# Project table of crystals of four elements with band gap, density and volume per atom

We ran r2SCAN calculations in GPAW on 10 crystals of four elements and collected their band gap, density and volume per atom in the table below.

| crystal | band gap (eV) | density (g/cm³) | volume per atom (Å³) |
|---|---|---|---|
| W2Mo2Si5Ge3 (Amm2) | 0.000 | 9.04 | 14.1 |
| Pt2Ir2SiGe3 (Pm) | 0.000 | 13.53 | 15.7 |
| In12CuAg2Au (Pmm2) | 0.000 | 7.93 | 24.3 |
| In3BSb2As2 (Amm2) | 0.000 | 5.71 | 27.2 |
| HfTa2MoC4 (Pmm2) | 0.000 | 12.63 | 11.2 |
| Hg4TeSeS2 (Cm) | 0.000 | 7.60 | 29.3 |
| Ge2BiSb3Te8 (Cm) | 0.000 | 6.67 | 30.9 |
| AlInSbP (Pmm2) | 0.657 | 4.50 | 27.2 |
| Ba2MgMoO6 (Fm-3m) | 2.464 | 6.11 | 13.3 |
| Si3GeN4O2 (P1) | 4.875 | 3.28 | 12.4 |

- If you sort by band gap, you will see the density fall as the band gap rises for most of the crystals, though not for every one.
- For Ba2MgMoO6 and In3BSb2As2 the rule breaks down. The band gap is 2.464 eV for Ba2MgMoO6 and 0.000 eV for In3BSb2As2, while the density is 6.11 g/cm³ for Ba2MgMoO6 and 5.71 g/cm³ for In3BSb2As2, so the density of Ba2MgMoO6 is higher.
- No crystal in the table has a density above that of Pt2Ir2SiGe3 (13.53 g/cm³) or below that of Si3GeN4O2 (3.28 g/cm³).